Calculated lattice parameter a and density for crystals with the fcc structure

For 9 crystals with the fcc structure, I give the lattice parameter a and density below. These are calculated values, obtained with BLYP+D3(BJ) as implemented in VASP 6.6.1.

| crystal | a (Å) | density (g/cm³) |
|---|---|---|
| Nb | 4.135 | 8.73 |
| Ti | 3.959 | 5.12 |
| Pt | 3.955 | 20.95 |
| Ir | 3.870 | 22.03 |
| Rb | 6.929 | 1.71 |
| W | 4.013 | 18.89 |
| Al | 3.961 | 2.88 |
| Os | 3.864 | 21.91 |
| Hf | 4.402 | 13.89 |

I find the largest lattice parameter a for Rb (6.929 Å) and the smallest for Os (3.864 Å). As a rule, the density is lower where the lattice parameter a is larger, with some exceptions. Compare Hf with Al: Hf has the larger lattice parameter a (4.402 Å versus 3.961 Å), but a density (13.89 g/cm³) that is higher than that of Al (2.88 g/cm³). Ti and W share almost the same lattice parameter a, at 3.959 Å and 4.013 Å, but their density differs, 5.12 g/cm³ for Ti and 18.89 g/cm³ for W.